**Films with (11-20) faces: ionisation energy, band gap and electron affinity**

Using SIESTA 5.4.2 and PBEsol+D3, we calculated the ionisation energy, band gap and electron affinity of 11 films with (11-20) faces, and the table that follows lists them for each crystal. The structures entering these calculations come from an earlier relaxation with PBE.

| crystal | crystal structure | film | ionisation energy (eV) | band gap (eV) | electron affinity (eV) |
|---|---|---|---|---|---|
| InAlN2(11-20) | R3m | 8.3 Å | 5.077 | 0.765 | 4.311 |
| InN(11-20) | wurtzite | 5.4 Å | 5.126 | 0.369 | 4.756 |
| AlIn2As2P(11-20) | P3m1 | 8.4 Å | 5.154 | 1.299 | 3.854 |
| AlGa2AsP2(11-20) | P3m1 | 5.9 Å | 5.353 | 0.439 | 4.915 |
| AlIn2P3(11-20) | P3m1 | 6.2 Å | 5.378 | 0.699 | 4.679 |
| MgZnO2(11-20) | R3m | 4.9 Å | 5.388 | 2.087 | 3.301 |
| AlInAsP(11-20) | R3m | 4.1 Å | 5.497 | 1.968 | 3.530 |
| Zn3CdO4(11-20) | P3m1 | 6.7 Å | 5.755 | 1.236 | 4.519 |
| Zn2CdO3(11-20) | P3m1 | 6.7 Å | 5.839 | 1.151 | 4.688 |
| MgZn3Se2S2(11-20) | P3m1 | 6.0 Å | 5.896 | 2.695 | 3.201 |
| MgCd2SeS2(11-20) | P3m1 | 8.4 Å | 6.051 | 2.084 | 3.967 |

If you plot the band gap against the electron affinity, most points follow a falling trend, so a larger electron affinity usually means a smaller band gap. Contrary to this tendency, AlGa2AsP2(11-20) has a larger electron affinity than InN(11-20) (4.915 eV against 4.756 eV), while its band gap is larger (0.439 eV against 0.369 eV).